# Minimum direct gaps of crystals of two elements

For 10 crystals of two elements, the minimum direct gaps were calculated with r2SCAN, using GPAW 26.7.0, and are listed in the table. The mean atomic mass comes from the formula of each crystal rather than from the calculations.

| crystal | minimum direct gap (eV) | mean atomic mass (u) |
|---|---|---|
| FeTe2 (Pnnm) | 0.917 | 103.7 |
| SiSn2 (Imm2) | 0.279 | 88.5 |
| CaTe (zinc blende) | 3.524 | 83.8 |
| SnS (Cmcm) | 1.042 | 75.4 |
| Si3Sn (P-4m2) | 0.696 | 50.7 |
| Zr3N4 (Fd-3m) | 1.156 | 47.1 |
| RuO2 (fluorite) | 1.379 | 44.4 |
| K2S3 (Cmc2_1) | 1.667 | 34.9 |
| BCl3 (P6_3/m) | 2.033 | 29.3 |
| TiO2 (Pnma) | 3.771 | 26.6 |

The minimum direct gap is largest for TiO2 and smallest for SiSn2, with values of 3.771 eV and 0.279 eV. Crystals with a higher mean atomic mass tend to have a smaller minimum direct gap. The trend does not hold for CaTe and Zr3N4. Although CaTe has a higher mean atomic mass (83.8 u versus 47.1 u), its minimum direct gap is larger, at 3.524 eV compared with 1.156 eV. On average, the minimum direct gap is 0.672 eV for the 3 crystals that contain tin, and 2.064 eV for the rest.